We calculated the substitution energy, change in volume per atom, distance to the site's neighbours and density of states near the Fermi level of 11 nickel-doped crystals with LDA, running VASP 6.6.1, and the values are set out in the table below.

```
crystal,crystal structure,defect,substitution energy (eV),change in volume (%),mean distance to neighbours (Å),DOS within 0.4 eV of the Fermi level (states/eV per atom)
TiNbCo4,F-43m,"Ni-doped, cell of 24 atoms",0.1,0.17,2.321,1.39
Fe7Co,Im-3m,"Ni-doped, cell of 32 atoms",0.2,-0.03,2.404,1.13
Co2Pd,CdI2 type,"Ni-doped, cell of 27 atoms",0.0,-0.03,2.533,1.07
Ta2Si,I4/mcm,"Ni-doped, cell of 24 atoms",0.3,-0.52,2.553,0.57
PtSn2,fluorite,"Ni-doped, cell of 24 atoms",0.9,-1.40,2.700,0.36
Al2Cu,I4/mcm,"Ni-doped, cell of 24 atoms",-1.0,-0.80,2.467,0.36
LiAg7,Fm-3m,"Ni-doped, cell of 32 atoms",0.6,-1.43,2.755,0.31
LiHg3,P6_3/mmc,"Ni-doped, cell of 24 atoms",2.0,-1.89,2.962,0.31
CoSi2,fluorite,"Ni-doped, cell of 24 atoms",0.1,0.24,2.316,0.29
Mg2PtSi,P6_3/mmc,"Ni-doped, cell of 32 atoms",1.4,-1.01,2.350,0.24
ZnBe4Pd,F-43m,"Ni-doped, cell of 24 atoms",-0.6,-1.54,2.495,0.17
```

The largest distance to the site's neighbours in the table was that of Ni-doped LiHg3, 2.962 Å, and the smallest was that of Ni-doped CoSi2, 2.316 Å. The change in volume per atom and the distance to the site's neighbours largely ran against each other: a larger change in volume per atom usually came with a smaller distance to the site's neighbours. One exception was Ni-doped Co2Pd: its change in volume per atom was larger than that of Ni-doped Mg2PtSi (-0.03 % against -1.01 %), yet its distance to the site's neighbours, 2.533 Å, was larger than the 2.350 Å of Ni-doped Mg2PtSi. For the 4 crystals that contain cobalt, the mean distance to the site's neighbours was 2.393 Å. For the rest of the table it was 2.612 Å.

All defects were treated as neutral. Their energies were given for atoms exchanged with the pure elements.